Crystals of space group Cmm2 that contain nitrogen and their calculated lattice parameter b and bulk modulus

The lattice parameter b and bulk modulus of 7 crystals of space group Cmm2 that contain nitrogen, calculated at the PET-OMat-S level with UPET, are listed in the table.

| crystal | b (Å) | bulk modulus (GPa) |
|---|---|---|
| Ca2MgZnI2N2 | 8.16 | 37 |
| Ca2MgCdI2N2 | 8.12 | 39 |
| Ca3CdI2N2 | 8.11 | 31 |
| CaMg2CdI2N2 | 8.03 | 39 |
| Mg3CdI2N2 | 7.71 | 49 |
| Ti2Ta2CN | 7.28 | 220 |
| AlGa3P2N2 | 7.12 | 107 |

- The bulk moduli range from 31 GPa for Ca3CdI2N2 to 220 GPa for Ti2Ta2CN.
- As a general tendency, crystals whose lattice parameter b is larger have a lower bulk modulus.
- One counterexample is found in Ca2MgZnI2N2, whose lattice parameter b is larger than that of Ca3CdI2N2 (8.16 Å against 8.11 Å) while its bulk modulus is higher (37 GPa against 31 GPa).
- The mean bulk modulus is 36 GPa for the 4 members that contain calcium and 125 GPa for the remainder of the set.

Whether all of these crystals can be synthesised is not established by calculations of this kind, and some are known only in theory.